**Computed Fermi velocity and density of states near the Fermi level for crystals of three elements**

Calculations with BLYP, run in SIESTA, supply the Fermi velocity and density of states near the Fermi level of the 8 crystals of three elements in the table. The structures we use had previously been relaxed with a different method, r2SCAN. The mean atomic mass does not come from the calculations but follows directly from the formula.

```
crystal           mean Fermi velocity (×10⁵ m/s)  mean atomic mass (u)  DOS within 0.2 eV of the Fermi level (states/eV per atom)
GaAgRe2 (P4/mmm)                           4.372                 137.5                                                        0.9
TiTaSi2 (R-3m)                             3.936                  71.2                                                        0.6
In2AsN (R3m)                               3.493                  79.6                                                        0.2
TiAlRh2 (P4/mmm)                           3.057                  70.2                                                        0.7
Cu2AsCl (P3m1)                             4.384                  59.4                                                        0.4
WMoC2 (P-6m2)                              5.484                  76.0                                                        0.2
MoGeO2 (R-3m)                              6.193                  50.1                                                        0.3
B2SbN (R3m)                                3.789                  39.3                                                        0.2
```

Knowing the Fermi velocity of a crystal here tells little about its density of states near the Fermi level. For GaAgRe2 the Fermi velocity is 4.372 ×10⁵ m/s and for Cu2AsCl it is 4.384 ×10⁵ m/s, almost the same, but the density of states near the Fermi level reaches 0.9 states/eV per atom and 0.4 states/eV per atom respectively. MoGeO2 has the highest Fermi velocity in the table, 6.193 ×10⁵ m/s, and TiAlRh2 the lowest, 3.057 ×10⁵ m/s.